For 15 crystals of two elements, the table reports static permittivity and band gap as obtained from calculations with PBEsol. These calculations were carried out in the unnamed code.

```
crystal	structure	static relative permittivity	band gap (eV)
GeF3	Fm-3m	17.5	3.511
CsBr	CsCl type	8.0	4.449
SrF2	fluorite	7.3	6.902
CaCl2	Pnnm	7.1	5.360
ThO2	fluorite	20.1	4.402
BaTe	rock salt	12.8	1.462
WN2	P-6m2	13.7	1.121
LiF	rock salt	9.4	9.049
HfO2	P4_2/nmc	81.8	4.569
MgTe	zinc blende	7.9	2.348
La2O3	Ia-3	17.3	3.424
BaC2	C2/m	10.6	2.010
CaF2	P-62m	14.4	6.997
BAs	wurtzite	9.8	1.018
MgH2	Pbcn	11.7	3.400
```

The static permittivity ranges from 7.1 for CaCl2 to 81.8 for HfO2. The band gap and the static permittivity do not appear to be related in any clear way in these data. A mean static permittivity of 39.7 is found for the 3 crystals that contain oxygen. The other crystals give a mean of 10.8.